Ionisation energy and band gap, calculated for films that contain oxygen

Calculated values of ionisation energy and band gap are given for 12 films that contain oxygen. The calculations used PBEsol in GPAW 26.7.0.

| crystal | crystal structure | film | ionisation energy (eV) | band gap (eV) |
|---|---|---|---|---|
| HfO2(100) | Pca2_1 | 10.4 Å | 7.19 | 4.1 |
| ZrO2(101) | P4_2/nmc | 5.9 Å | 6.67 | 3.6 |
| GeO2(001) | Pbcn | 4.8 Å | 8.30 | 3.5 |
| NaVO3(001) | C2/c | 8.3 Å | 6.99 | 2.7 |
| TiO2(010) | Pbca | 9.2 Å | 7.92 | 2.6 |
| GeTe2O6(010) | P2_1/c | 13.8 Å | 6.78 | 2.5 |
| K3Se2Cl3O7(010) | – | 8 Å, Se at the surface | 5.79 | 2.4 |
| Ba2LaNbO6(010) | C2/m | 9.1 Å | 5.01 | 2.1 |
| BaSrO2(110) | P4/mmm | 10.7 Å | 3.09 | 2.1 |
| Sr2TiO4(001) | I4/mmm | 18.8 Å | 4.10 | 2.0 |
| SrO(110) | rock salt | 3.6 Å | 3.25 | 1.9 |
| In2O3(100) | Pbcn | 4.0 Å | 6.12 | 0.9 |

On the whole, the band gap rises with the ionisation energy. Compare In2O3(100) with BaSrO2(110): the ionisation energy is 6.12 eV against 3.09 eV, so higher for In2O3(100), while the band gap of In2O3(100) is smaller, 0.9 eV against 2.1 eV. The ionisation energy of GeO2(001) is the highest in the table, at 8.30 eV, and that of BaSrO2(110) the lowest, at 3.09 eV.